We calculated the shear modulus and effective electron mass for 6 crystals of space group Cm with PBE+D3(BJ) in VASP, and the results are listed below.

\begin{tabular}{lrr}
\hline
crystal & shear modulus (GPa) & electron mass (mₑ) \\
\hline
Be2BrCl3 & 6.69 & 0.47 \\
Mg4I3Br5 & 10.19 & 0.28 \\
Mg2Br3Cl & 11.56 & 0.31 \\
Mg2BrCl3 & 12.59 & 0.35 \\
BeSnS2 & 18.52 & 0.48 \\
AlB2PN2 & 50.21 & 0.66 \\
\hline
\end{tabular}

Crystals with a higher shear modulus mostly have a larger effective electron mass as well. Mg2Br3Cl and Be2BrCl3 go against this. With 11.56 GPa, Mg2Br3Cl has the higher shear modulus (for Be2BrCl3 it is 6.69 GPa), but the effective electron mass of Mg2Br3Cl, 0.31 mₑ, is smaller than that of Be2BrCl3, 0.47 mₑ. Of all the crystals in the table, AlB2PN2 has the largest effective electron mass, 0.66 mₑ, and Mg4I3Br5 has the smallest, 0.28 mₑ. If you take only the 3 crystals that contain magnesium, their effective electron mass averages 0.31 mₑ, compared with 0.54 mₑ for the rest.